The entries in the table are the mean nearest-neighbour distance and formation energy of 11 crystals that contain niobium, computed with PBEsol in VASP.

| crystal | structure | mean nearest-neighbour distance (Å) | formation energy (eV/atom) |
|---|---|---|---|
| NbPt4MoSi6 | Pm | 2.443 | −0.7226 |
| Li2Nb2Se3O3 | R3 | 2.172 | −1.5154 |
| Nb3CN2 | Immm | 2.176 | −1.0477 |
| YbNb2O6 | P4/mmm | 2.019 | −3.0404 |
| NbCo4Ir2W | Amm2 | 2.541 | −0.2814 |
| CaNb2PbO6 | Amm2 | 2.129 | −2.4996 |
| NbAl2 | P6_222 | 2.714 | −0.1176 |
| TaNbO3 | Cm | 2.075 | −2.3677 |
| TaNbAl2O8 | Imm2 | 1.902 | −2.9439 |
| Ta5Nb5Ge6 | Cm | 2.620 | −0.4914 |
| ZrNbSn2O6 | R3m | 2.082 | −2.2641 |

Of the crystals listed, NbAl2 has the highest formation energy, −0.1176 eV/atom, and YbNb2O6 the lowest, −3.0404 eV/atom. On the whole, the formation energy is higher where the mean nearest-neighbour distance is larger. The trend does not hold for YbNb2O6 and TaNbAl2O8. With 2.019 Å, YbNb2O6 has the larger mean nearest-neighbour distance (against 1.902 Å for TaNbAl2O8), but its formation energy is lower: −3.0404 eV/atom against −2.9439 eV/atom. The mean formation energy is −2.4385 eV/atom for the 6 crystals that contain oxygen and −0.5321 eV/atom for all other crystals in the table.